## Results for point defects in crystals that contain oxygen: maximum gap near the Fermi level and change in volume per atom

This table gives calculated values, not measured ones: the maximum gap near the Fermi level and change in volume per atom of 11 point defects in crystals that contain oxygen, obtained with r2SCAN in VASP.

| crystal | crystal structure | defect | max. gap near the Fermi level (eV) | change in volume (%) |
|---|---|---|---|---|
| Na2MoO4 | spinel | Li-doped, cell of 28 atoms | 4.76 | -2.418 |
| LaAlO3 | Cmcm | Zn-doped, cell of 30 atoms | 4.29 | 0.410 |
| SiO2 | I-42d | Bi-doped, cell of 48 atoms | 4.13 | 2.971 |
| AlInO3 | R32 | S-doped, cell of 40 atoms | 2.68 | 3.531 |
| BiVO4 | I4_1/amd | Nb-doped, cell of 36 atoms | 2.57 | 1.583 |
| Al2O3 | R3m | Pb-doped, cell of 35 atoms | 2.49 | 4.349 |
| SiGe2SnO8 | C2/m | 4.17% Cl | 2.35 | 6.366 |
| TiSi2GeO8 | Pm | Al-doped, cell of 48 atoms | 1.87 | -0.197 |
| BiSbO4 | Cmmm | F-doped, cell of 24 atoms | 1.09 | 2.016 |
| La2O3 | P-3m1 | 16.7% Si | 0.87 | 16.193 |
| MgBi2O6 | P4_2/mnm | Hf-doped, cell of 36 atoms | 0.38 | -0.412 |

La2O3 with 16.7% Si has the largest change in volume per atom in the table, at 16.193 %, and Li-doped Na2MoO4 the smallest, at -2.418 %. Sorting by maximum gap near the Fermi level leaves the change in volume per atom without a recognizable pattern.